### Films with (010) faces: ionisation energy, electron affinity and minimum direct gap

This report covers 7 films with (010) faces. Their ionisation energy, electron affinity and minimum direct gap were obtained from LAK calculations carried out with VASP. Before these calculations, the structures had already been relaxed with PBE.

\begin{tabular}{lrrrrr}
\hline
crystal & crystal structure & film & ionisation energy (eV) & electron affinity (eV) & minimum direct gap (eV) \\
\hline
SiGeO4(010) & Cmmm & 15.5 Å & 8.07 & 5.31 & 2.82 \\
Ta2O5(010) & Pmmn & 19.7 Å & 5.92 & 4.33 & 2.38 \\
LuSc2N3(010) & Immm & 6.9 Å & 3.60 & 2.89 & 0.71 \\
MgSn2O3(010) & P2\_1/m & 4.0 Å & 5.08 & 2.26 & 2.83 \\
Al3Ga3Bi2SbAs3(010) & Cm & 12.8 Å & 4.56 & 3.68 & 1.07 \\
TaTlS3(010) & Pnma & 7.1 Å & 6.34 & 3.85 & 2.49 \\
TiO2(010) & Pnma & 9.4 Å & 7.73 & 4.26 & 3.58 \\
\hline
\end{tabular}

If you compare two crystals from the table, the one with the higher ionisation energy usually also has the larger electron affinity. An example that breaks the trend is MgSn2O3(010), which has a higher ionisation energy than LuSc2N3(010) (5.08 eV and 3.60 eV) but an electron affinity that is smaller (2.26 eV and 2.89 eV). The mean ionisation energy is 6.70 eV among the 4 crystals that contain oxygen and 4.83 eV among the rest.